The table gives lattice parameter a and density of 9 crystals with the bcc structure. These are calculated values, obtained with BLYP in VASP 6.6.1.

| crystal | a (Å) | density (g/cm³) |
|---|---|---|
| Ni | 2.84 | 8.5 |
| Os | 3.14 | 20.5 |
| Ir | 3.17 | 19.9 |
| Mo | 3.21 | 9.7 |
| Pt | 3.22 | 19.4 |
| Al | 3.32 | 2.5 |
| La | 4.33 | 5.7 |
| Eu | 4.45 | 5.7 |
| Cs | 6.30 | 1.8 |

The lattice parameter a of Cs is the largest in the set (6.30 Å). The lattice parameter a of Ni is the smallest (2.84 Å). Crystals with a larger lattice parameter a mostly have a lower density. The trend fails for Ir and Ni. Of the two, Ir has the larger lattice parameter a, at 3.17 Å against 2.84 Å. Yet its density of 19.9 g/cm³ is higher than the 8.5 g/cm³ of Ni. Mo (3.21 Å) and Pt (3.22 Å) are close in lattice parameter a. Their density values, 9.7 g/cm³ and 19.4 g/cm³, are well apart.